# Calculated phonon-limited resistivity at 300 K, lattice parameter a and electron mean free path at 300 K of crystals of space group Pm-3m that contain oxygen

Each of the 13 crystals of space group Pm-3m that contain oxygen below appears with its phonon-limited resistivity at 300 K, lattice parameter a and electron mean free path at 300 K, computed with r2SCAN in the unnamed plane-wave code.

```
crystal  resistivity from phonons at 300 K (μΩ cm)  a (Å)  electron mean free path at 300 K (nm)
La3AlO                                       22.83   5.04                                    8.5
Ca3MgO                                       15.82   4.96                                   11.4
Sc3ZnO                                       23.89   4.35                                    9.2
Hf4O                                         21.99   4.49                                    5.8
Lu4O                                         71.92   4.79                                    1.6
Ba3MgO                                       62.88   5.59                                    4.0
La3MgO                                       26.23   5.12                                    5.3
Zr4O                                         20.42   4.55                                    5.8
La3ScO                                       30.28   5.13                                    4.6
La3ZrO                                       54.42   5.09                                    2.9
La3InO                                       25.15   5.09                                    7.9
Sc3InO                                       32.96   4.43                                    4.7
Sr3MgO                                       42.97   5.31                                    5.8
```

There is a tendency for the phonon-limited resistivity at 300 K to be lower where the electron mean free path at 300 K is longer. This does not hold for Sc3ZnO and Zr4O. The electron mean free path at 300 K of Sc3ZnO is longer (9.2 nm against 5.8 nm), while its phonon-limited resistivity at 300 K is higher (23.89 μΩ cm against 20.42 μΩ cm).